For 8 crystals that contain iron I calculated the formation energy, volume per atom and net spin moment per atom with PBE in VASP 6.6.1. The results are in the table that follows. The column with the mean atomic mass comes from the formula alone.

```
crystal     structure  mean atomic mass (u)  formation energy (eV/atom)  volume per atom (Å³)  net moment per atom (μB)
SrFe2Si9         C2/c                    38                      -0.176                 16.21                     0.000
FeSi3Ge          Pnma                    43                       0.138                 15.32                     0.000
V2CrFe2Si3       Ibam                    44                      -0.415                 12.10                     0.459
Y8Fe5B12         Imm2                    45                      -0.203                 13.77                     0.158
YFe2C2           Fddd                    45                      -0.278                 11.22                     0.000
Fe13Ni3        P4/mmm                    56                       0.016                 11.62                     2.207
La2FeBiO6       P-6m2                    64                      -2.317                 16.30                     0.418
YFeBi2O6           R3                    66                      -1.758                 14.60                     0.500
```

Sorting the table by mean atomic mass puts most crystals in a similar order by net spin moment per atom, so a higher mean atomic mass usually means a larger net spin moment per atom. I find that Y8Fe5B12 and V2CrFe2Si3 break the tendency. Y8Fe5B12 has the higher mean atomic mass (45 u to 44 u), while its net spin moment per atom, 0.158 μB, is smaller than that of V2CrFe2Si3, 0.459 μB.